## Computed density of states near the Fermi level, mean nearest-neighbour distance and minimum optical phonon frequency of crystals that contain carbon

Using tblite at the GFN1-xTB level, we obtain the density of states near the Fermi level, mean nearest-neighbour distance and minimum optical phonon frequency of 9 crystals that contain carbon, listed in the table.

| crystal | structure | DOS within 0.2 eV of the Fermi level (states/eV per atom) | mean nearest-neighbour distance (Å) | min. optical phonon at Γ (cm⁻¹) |
|---|---|---|---|---|
| LiC6 | P6/mmm | 0.19 | 1.568 | 192.2 |
| Ge3C | R3m | 0.12 | 2.175 | 63.0 |
| NiC6 | P6/mmm | 0.11 | 1.556 | -93.4 |
| Ge4PbC3 | P3m1 | 0.14 | 1.999 | 46.9 |
| TaSi4C5 | Cm | 0.37 | 1.941 | 54.9 |
| Ge4C | Imma | 0.27 | 2.301 | -852.6 |
| Ge3C | P6_3mc | 0.12 | 2.173 | 44.8 |
| Ge2C | P-3m1 | 0.51 | 2.089 | 38.7 |
| Si3Ge2PbC2 | Cmm2 | 0.26 | 2.142 | 40.0 |

Among the crystals, Ge2C reaches the highest density of states near the Fermi level with 0.51 states/eV per atom, while NiC6 shows the lowest density of states near the Fermi level with 0.11 states/eV per atom. We find no clear connection between the density of states near the Fermi level and the mean nearest-neighbour distance here.

Each negative frequency in the table represents an imaginary phonon frequency. Its presence tells us that the structure, in this form, is not stable.